Debye temperature, Grüneisen parameter and longitudinal speed of sound of crystals that contain selenium

The data set covers 9 crystals that contain selenium. For each of them the table gives the Debye temperature, Grüneisen parameter and longitudinal speed of sound, calculated with PBEsol in Quantum ESPRESSO 7.5.

\begin{tabular}{lrrr}
\hline
crystal & elastic Debye temperature (K) & Grüneisen parameter at 300 K & longitudinal speed of sound (km/s) \\
\hline
MgCdSe2 (R3m) & 204 & 0.47 & 3.928 \\
ZnCdSe2 (P-4m2) & 220 & 0.64 & 3.931 \\
ZnHgTeSe (Pmm2) & 178 & 0.67 & 3.301 \\
SiSe2 (P4\_12\_12) & 226 & 0.74 & 3.288 \\
NaLiSe (half-Heusler) & 255 & 1.43 & 4.109 \\
RuSe2 (Pnnm) & 421 & 1.48 & 5.795 \\
ZrSe (WC type) & 408 & 1.50 & 5.726 \\
Ca4Se3S (Pm-3m) & 360 & 1.51 & 5.359 \\
La2SeS (P4/mmm) & 282 & 1.70 & 4.669 \\
\hline
\end{tabular}

I find the highest Debye temperature for RuSe2 (421 K) and the lowest Debye temperature for ZnHgTeSe (178 K). Crystals with a higher longitudinal speed of sound mostly have a higher Debye temperature as well. Against this tendency, the Debye temperature of MgCdSe2 (204 K) is lower than that of SiSe2 (226 K), although MgCdSe2 has a higher longitudinal speed of sound (3.928 km/s against 3.288 km/s).